## Table of ionisation energy, band gap and electron affinity for sheets that contain tellurium

Calculations with PBE in VASP gave the ionisation energy, band gap and electron affinity of 10 sheets that contain tellurium, which are collected in this table. The calculations used structures previously relaxed with PBEsol.

```
crystal        ionisation energy (eV)  band gap (eV)  electron affinity (eV)
ZnTeO4                            8.1            2.1                   5.996
Zr8TeSe3S12                       5.7            0.5                   5.217
Zr4TeSeS6                         5.5            0.3                   5.170
BiSbTeS2                          6.0            1.2                   4.783
Bi2Sb2Te2SeS3                     5.8            1.1                   4.746
GeSnSb4Te2Se6                     5.2            0.4                   4.740
BiSbTeSeS                         5.7            1.0                   4.698
GeSnSb4Te4Se4                     4.8            0.2                   4.634
CrSnTe3                           4.7            0.2                   4.585
GeSnSb4Te6Se2                     4.8            0.5                   4.263
```

Where the ionisation energy was higher, the electron affinity was usually larger too. One counterexample was BiSbTeS2, whose ionisation energy of 6.0 eV was higher than that of Zr8TeSe3S12, at 5.7 eV. Its electron affinity, 4.783 eV, was nevertheless smaller than the 5.217 eV found for Zr8TeSe3S12. A further exception was found for Bi2Sb2Te2SeS3 and Zr4TeSeS6: Bi2Sb2Te2SeS3 had the higher ionisation energy (5.8 eV against 5.5 eV), yet its electron affinity was smaller than that of Zr4TeSeS6 (4.746 eV against 5.170 eV). Averaged over the 6 crystals that contain antimony, the electron affinity was 4.644 eV. For the rest it was 5.242 eV. No crystal in the table had an electron affinity above that of ZnTeO4, which was 5.996 eV, or below that of GeSnSb4Te6Se2, which was 4.263 eV.